## Calculated values: volume per atom, minimum optical phonon frequency and shear modulus of crystals that contain cadmium

Listed below are the volume per atom, minimum optical phonon frequency and shear modulus of 10 crystals that contain cadmium. All values were calculated with Stillinger-Weber in LAMMPS.

```
crystal             volume per atom (Å³)  min. optical phonon at Γ (cm⁻¹)  shear modulus (GPa)
ZnCd4Te5 (Cm)                       32.8                            56.62                 20.1
Cd5Te4Se (Imm2)                     32.6                            46.69                 21.5
Cd3HgTe3S (Pmm2)                    31.4                            53.95                 20.6
Zn2CdHgTe4 (I-4)                    31.0                            68.68                 18.6
Cd3HgTe2Se2 (Pm)                    30.7                            49.08                 22.3
Zn2CdTe3 (P6_3mc)                   30.1                            24.49                 20.6
Cd4HgSe5 (I-4m2)                    27.8                            46.71                 28.4
Cd4HgSe5 (I-4)                      27.8                            82.18                 28.4
Cd5TeSe2S2 (I-4m2)                  27.6                            53.21                 30.5
Cd5HgSe3S3 (P3m1)                   26.3                            34.35                 33.1
```

Of all entries, Cd5HgSe3S3 has the highest shear modulus and Zn2CdHgTe4 the lowest shear modulus, with 33.1 GPa and 18.6 GPa. The crystals with a larger volume per atom mostly have a lower shear modulus. Compared with Zn2CdHgTe4, Cd5Te4Se has the larger volume per atom (32.6 Å³ against 31.0 Å³), yet its shear modulus is higher, at 21.5 GPa against 18.6 GPa. The 7 crystals that contain tellurium have a mean shear modulus of 22.0 GPa, the others one of 30.0 GPa.